### Calculated band gaps of crystals that contain molybdenum

Calculations with LDA in GPAW 26.7.0 give the band gaps of the 6 crystals that contain molybdenum collected in the table. The calculations use structures that had previously been relaxed with r2SCAN+D3(BJ). The mean atomic mass follows from the formula of each crystal and is not among the calculated results.

```
crystal       structure  band gap (eV)  mean atomic mass (u)
ZrHfMo2S8            Pm           0.00                    60
TaMoTe2S2         P-6m2           0.00                    99
ReMoTeSeS2         P3m1           0.00                    92
Mo2SeS3              Pm           0.79                    61
W3MoTe2Se2S4         Pm           0.65                    99
W3MoTe3SeS4          Pm           0.58                   103
```

The mean atomic mass of ZrHfMo2S8 (60 u) is close to that of Mo2SeS3 (61 u). Their band gap, however, differs clearly: 0.00 eV against 0.79 eV. In this table, mean atomic mass and band gap show no clear relation to each other.